The maximum atomic spin moments of crystals of space group C2

For 8 crystals of space group C2, the maximum atomic spin moments were calculated with r2SCAN using VASP and are given below. Before the calculations, each crystal structure was relaxed with PBE+U. The column of mean atomic mass is derived from the formula alone.

```
crystal,max. spin moment of an atom (μB),mean atomic mass (u)
Li3V3NiO8,1.7,24
CrCo4SiO8,2.7,32
BaNa2Mn6O14,3.6,32
Mn7Co5O16,4.4,33
Sr2Ca2Mn9O17,4.3,34
MnCuAs2O7,4.3,35
RbNiGe3O8,2.0,38
BaCo2Bi2O7,2.9,65
```

At the extremes of maximum atomic spin moment lie Mn7Co5O16, with 4.4 μB, and Li3V3NiO8, with 1.7 μB. Knowing the maximum atomic spin moment of a crystal in this table says little about its mean atomic mass.